**Computed density and mean nearest-neighbour distance for a set of crystals of three elements**

This memo collects calculated density and mean nearest-neighbour distance for 10 crystals of three elements. The calculations were run with PET-OMat-S in UPET 0.3.1. Unlike the other columns, the mean atomic mass comes from the formula alone, not from the calculations.

```
crystal	structure	density (g/cm³)	mean nearest-neighbour distance (Å)	mean atomic mass (u)
Ba2ZnBi2	Ibam	6.4	3.1121	151.60
Ti2Al3Ru	I-4m2	4.9	2.6892	46.29
Ti5Al2C3	R-3m	4.1	2.2631	32.93
Zr3HfO8	R-3m	7.2	2.2051	48.35
YAl3Ni2	P6/mmm	5.0	2.5780	47.87
Al6Pt3Ir	P3m1	9.7	2.5252	93.94
ZnCu2O4	I4_1/a	6.0	1.8883	36.64
Co2NiIr	P2_1/m	12.8	2.4934	92.19
TiCoBi	half-Heusler	9.6	2.6120	105.26
AgBiSe2	I4_1/amd	7.8	2.9202	118.70
```

At the upper end of the density values is Co2NiIr, with 12.8 g/cm³. At the lower end is Ti5Al2C3, with 4.1 g/cm³. In most cases, a higher mean atomic mass goes together with a higher density. One exception: Ba2ZnBi2 has a higher mean atomic mass than Co2NiIr (151.60 u against 92.19 u), while the density of Ba2ZnBi2 is lower (6.4 g/cm³ against 12.8 g/cm³). The lower density of Ba2ZnBi2 comes from the space its atoms occupy. Its volume per atom is 39.0 Å³, compared with 11.9 Å³ for Co2NiIr, and this outweighs the heavier atoms of Ba2ZnBi2, because density is mean atomic mass divided by volume per atom. Taking the 4 crystals that contain aluminium as one group, their mean density is 5.9 g/cm³. The remaining crystals have a mean of 8.3 g/cm³.